For 14 crystals that contain antimony, elastic constant C11, estimated Vickers hardness, formation energy and elastic constant C33 were computed. The method was PET-OMat-S, and the program was UPET 0.3.1. The table shows the results. The calculations say nothing about whether each crystal can be made. Some of them exist only on paper.

\begin{tabular}{lrrrrr}
\hline
crystal & structure & C11 (GPa) & estimated Vickers hardness (GPa) & formation energy (eV/atom) & C33 (GPa) \\
\hline
Al7Sb2As2P3 & R3m & 114.92 & 5.4 & -0.3919 & 134.16 \\
GaAlSb2 & P-4m2 & 92.33 & 4.5 & -0.1421 & 75.39 \\
B7Sb2As2P3 & R3m & 276.81 & 16.5 & 0.0397 & 308.97 \\
InBSb2 & P-4m2 & 74.85 & 3.4 & 0.3732 & 93.24 \\
Al4GaSb5 & R3m & 90.74 & 4.2 & -0.1452 & 96.56 \\
Al4Ga2SbAs5 & P3m1 & 109.87 & 5.3 & -0.3508 & 127.65 \\
AlGa2InSb4 & P-4m2 & 76.75 & 3.6 & -0.1238 & 64.44 \\
Al4SbAsP2 & I-4 & 104.06 & 5.8 & -0.4431 & 102.19 \\
AlGaIn3Sb5 & R3m & 68.03 & 2.9 & -0.1065 & 78.40 \\
Al3GaSb3As & R3m & 95.34 & 4.5 & -0.2025 & 105.51 \\
In4SbAsP2 & R3m & 81.02 & 3.7 & -0.1645 & 93.99 \\
Al4Sb3As & R3m & 95.91 & 4.5 & -0.2042 & 106.52 \\
Ga5SbAs2P2 & I-4m2 & 118.61 & 5.8 & -0.2956 & 95.80 \\
Ga2In2Sb3As & R3m & 76.47 & 3.5 & -0.1468 & 85.11 \\
\hline
\end{tabular}

A higher elastic constant C11 mostly goes with a higher estimated Vickers hardness. Al7Sb2As2P3 and Al4SbAsP2 break the trend. The elastic constant C11 is higher for Al7Sb2As2P3 (114.92 GPa) than for Al4SbAsP2 (104.06 GPa). The estimated Vickers hardness is lower for Al7Sb2As2P3 (5.4 GPa) than for Al4SbAsP2 (5.8 GPa). 5 crystals contain phosphorus. Their mean elastic constant C11 is 139.08 GPa. For the others it is 86.70 GPa. The elastic constant C11 is highest for B7Sb2As2P3 (276.81 GPa) and lowest for AlGaIn3Sb5 (68.03 GPa).